## Volume per atom and band gap of crystals that contain cadmium

The volume per atom and band gap shown for these 16 crystals that contain cadmium come from r2SCAN+rVV10 calculations run in the unnamed plane-wave code.

| crystal | structure | volume per atom (Å³) | band gap (eV) |
|---|---|---|---|
| Be3CdO4 | I-42m | 8.7 | 3.64 |
| HfCdO3 | R-3 | 13.0 | 3.58 |
| Be4CdSe2S3 | R3m | 17.3 | 2.54 |
| Zn5CdS6 | P3m1 | 20.2 | 2.16 |
| MgCdTe2 | I-42d | 34.0 | 2.12 |
| MgCdTe2 | Cm | 34.0 | 2.00 |
| Mg2Cd4Se5S | P3m1 | 27.0 | 1.49 |
| BeCdSn2P4 | I-4 | 22.3 | 1.16 |
| Cd2Ge2AsP3 | C2 | 22.9 | 1.00 |
| Cd4HgTe5 | I-4 | 34.6 | 0.83 |
| CdCo2Si | P4/mmm | 12.2 | 0.00 |
| Cd4N | Pm-3m | 19.3 | 0.00 |
| Mn2CdReGe2 | Cccm | 17.6 | 0.00 |
| In2CdSnO4 | P-3m1 | 16.8 | 0.00 |
| In2CdSiO6 | P-6m2 | 12.5 | 0.00 |
| ZnCd2Hg3Te3S3 | Cm | 28.8 | 0.00 |

The band gap and the volume per atom vary here without a clear connection. The band gap hardly separates Zn5CdS6 from MgCdTe2 (I-42d) (2.16 eV against 2.12 eV), while the volume per atom does (20.2 Å³ against 34.0 Å³). Cd4HgTe5 has the largest volume per atom in the table (34.6 Å³). The smallest belongs to Be3CdO4 (8.7 Å³). Crystals that contain tellurium, 4 in number, average 32.9 Å³ in volume per atom. The remaining ones average 17.5 Å³.